# Computed density of states near the Fermi level and volume per atom of crystals of space group P2/m

We compute the density of states near the Fermi level and volume per atom of 11 crystals of space group P2/m with PBEsol, using VASP 6.6.1, and collect the results in the table.

```
crystal	DOS within 0.2 eV of the Fermi level (states/eV per atom)	volume per atom (Å³)
CoRh	1.5	12.11
MnCr3Se4	0.7	16.47
CoCuAu2Sn4	0.5	19.52
ZrTiSi2	0.5	15.84
MgAl	0.5	19.27
InAu2PdSn4	0.4	23.19
BaCaGa2Bi2	0.4	30.33
Ag3PdSn4	0.4	21.72
Au3SnSb	0.3	22.63
BaSrSi4	0.3	23.80
CaZn2AsP	0.3	21.19
```

Of all entries, BaCaGa2Bi2 has the largest volume per atom, at 30.33 Å³, and CoRh has the smallest, at 12.11 Å³. Crystals with a higher density of states near the Fermi level mostly have a smaller volume per atom. An exception is InAu2PdSn4, whose density of states near the Fermi level of 0.4 states/eV per atom is higher than that of CaZn2AsP (0.3 states/eV per atom), while its volume per atom, 23.19 Å³, is larger than that of CaZn2AsP, 21.19 Å³.